## Crystals that contain sulfur with their computed minimum direct gaps

For 11 crystals that contain sulfur, the table gives the minimum direct gaps. These are calculated values, obtained with GLLB-SC in GPAW 26.7.0. Structures were relaxed with PBE+D3(BJ) first, and the properties were then calculated on those fixed structures with a different method. The mean atomic mass in the table is taken from the formula, not from the calculations.

```
crystal    structure  minimum direct gap (eV)  mean atomic mass (u)
ZrHf2S6          R-3                    2.389                  71.2
BiS2            C2/m                    2.194                  91.0
WMo3S8          Pmm2                    1.795                  60.7
WTeS          P6_3mc                    1.760                 114.5
W4Se5S3           Cm                    1.695                 102.2
SnSeS           P2/m                    1.663                  76.6
WMo3Se4S4         Pm                    1.530                  76.3
Mo2Se3S       Pmn2_1                    1.475                  76.8
WTeS            C2/m                    1.454                 114.5
ZrSeS           P2/m                    1.196                  67.4
W4TeS7          P3m1                    1.093                  90.6
```

The minimum direct gap does not appear to depend in any clear way on the mean atomic mass for these crystals. BiS2 and W4TeS7 have nearly the same mean atomic mass (91.0 u and 90.6 u), but their minimum direct gaps differ clearly: 2.194 eV against 1.093 eV. At 2.389 eV, ZrHf2S6 tops the table in minimum direct gap, while W4TeS7 sits at the bottom with 1.093 eV.